## Results for crystals of two elements: density, volume per atom and formation energy

The table lists the density, volume per atom and formation energy of 11 crystals of two elements, calculated with LDA in SIESTA. The mean atomic mass is not a result of the calculations but follows directly from the formula.

| crystal | structure | density (g/cm³) | volume per atom (Å³) | formation energy (eV/atom) | mean atomic mass (u) |
|---|---|---|---|---|---|
| Ge7Sn | Amm2 | 5.09 | 25.587 | 0.12 | 78 |
| Pt3Mo | I4/mmm | 19.29 | 14.662 | -0.31 | 170 |
| Al2Co | antifluorite | 4.37 | 14.314 | -0.33 | 38 |
| ZrTe3 | P2_1/m | 7.07 | 27.825 | -0.73 | 119 |
| ZrRh3 | Cu3Au type | 11.32 | 14.668 | -0.72 | 100 |
| WMo | P2_1/m | 15.19 | 15.298 | 0.00 | 140 |
| Ti2O3 | R-3c | 4.80 | 9.953 | -3.44 | 29 |
| TiNb | CsCl type | 7.13 | 16.400 | 0.05 | 70 |
| MoO3 | P4/nmm | 4.39 | 13.616 | -2.29 | 36 |
| HfZn3 | Cu3Au type | 10.51 | 14.804 | -0.21 | 94 |
| AgW | Cmmm | 15.35 | 15.777 | 0.61 | 146 |

The highest density in the table belongs to Pt3Mo, the lowest density to Al2Co. On the whole, a higher mean atomic mass goes with a higher density. Al2Co and Ti2O3 go against this tendency: Al2Co has the higher mean atomic mass of the two (38 u against 29 u), yet its density, 4.37 g/cm³, is lower than that of Ti2O3, 4.80 g/cm³. Since density is mean atomic mass over volume per atom, Al2Co can fall below Ti2O3 in density despite its heavier atoms. Its atoms occupy more room, at 14.314 Å³ compared with 9.953 Å³. The 3 crystals that contain molybdenum have a mean density of 12.96 g/cm³, the others one of 8.21 g/cm³.